Volumes per atom for a set of crystals that contain hafnium

Listed: volumes per atom of 10 crystals that contain hafnium, computed with r2SCAN in VASP 6.6.1. The mean atomic mass is not a calculated result. It follows from the formula.

\begin{tabular}{lrrr}
\hline
crystal & structure & mean atomic mass (u) & volume per atom (Å³) \\
\hline
ZrHfNbAlO8 & I-4 & 43.1 & 10.5 \\
HfSiO4 & P-42\_1m & 45.1 & 10.0 \\
Hf3Ti5N8 & P2/m & 55.4 & 10.3 \\
Ba2ZrHfO6 & R-3m & 64.0 & 14.7 \\
Zr2HfPb3O9 & P3m1 & 75.1 & 14.6 \\
ZrHf2RuN4 & Pmmm & 75.7 & 11.3 \\
Zr2Hf4CN5 & Cm & 81.5 & 11.9 \\
HfCoCu2Se4 & I-42m & 85.0 & 22.5 \\
HfTa2NbC4 & Cm & 85.2 & 11.4 \\
SrHf5 & P2/m & 163.3 & 25.2 \\
\hline
\end{tabular}

A tendency is seen: as the mean atomic mass rises, the volume per atom mostly rises with it. Compare HfTa2NbC4 (mean atomic mass 85.2 u, volume per atom 11.4 Å³) with Ba2ZrHfO6 (mean atomic mass 64.0 u, volume per atom 14.7 Å³). HfTa2NbC4 has the higher mean atomic mass, yet the smaller volume per atom. A close match in mean atomic mass is found for HfCoCu2Se4 and HfTa2NbC4, at 85.0 u and 85.2 u. In volume per atom they are clearly apart, at 22.5 Å³ and 11.4 Å³. SrHf5 has the largest volume per atom in the table, at 25.2 Å³. HfSiO4 has the smallest, at 10.0 Å³.